# Crystals of space group I4/mcm that contain tellurium: density, lattice parameter a and formation energy

What follows is a table of 6 crystals of space group I4/mcm that contain tellurium. The density, lattice parameter a and formation energy in it were calculated at the PET-OMat-S+D3(BJ) level with UPET 0.3.1.

\begin{tabular}{lrrr}
\hline
crystal & density (g/cm³) & a (Å) & formation energy (eV/atom) \\
\hline
NaScTe2 & 4.6 & 7.95 & -0.988 \\
NaGaTe2 & 5.3 & 8.04 & -0.598 \\
NaAlTe2 & 4.6 & 8.06 & -0.669 \\
NaInTe2 & 5.5 & 8.16 & -0.585 \\
KAlTe2 & 4.3 & 8.48 & -0.782 \\
KInTe2 & 5.1 & 8.57 & -0.709 \\
\hline
\end{tabular}

The largest lattice parameter a in the table belongs to KInTe2 (8.57 Å). The smallest belongs to NaScTe2 (7.95 Å). Lattice parameter a and formation energy don't seem to be connected in any obvious way here. Take NaAlTe2 8.06 Å, NaGaTe2 8.04 Å, NaInTe2 8.16 Å. Only one element changes, moving down the periodic table, yet the lattice parameter a goes up at some steps and down at others.